## Crystals that contain magnesium and their calculated density and formation energy

Here we collect 13 crystals that contain magnesium together with their density and formation energy. Every value was calculated with SevenNet-l3i5, using SevenNet.

```
crystal       structure  density (g/cm³)  formation energy (eV/atom)
Mg4AsCl5          P-62m              2.3                      -1.504
CaMg4PbS6O24        P-3              3.2                      -1.914
MgZn2SeS2          P3m1              3.7                      -0.970
MgFeB4           P6/mmm              4.2                      -0.211
MgSnAs2             R3m              4.3                      -0.277
Mg2Zn3O5           Imm2              4.4                      -1.907
MgScZn2         Heusler              4.6                      -0.318
Mg4ZrHfO8          C2/m              4.8                      -2.968
MgHfAs2           I-42d              5.2                      -0.510
SrCaMg4Bi4         P2/m              5.5                      -0.538
Mg4Ta2O9             P3              5.8                      -2.569
MgCd7O8              Cm              5.9                      -1.203
MgIn3            P4/mmm              6.0                      -0.039
```

Knowing the formation energy of a crystal in this table tells us little about its density.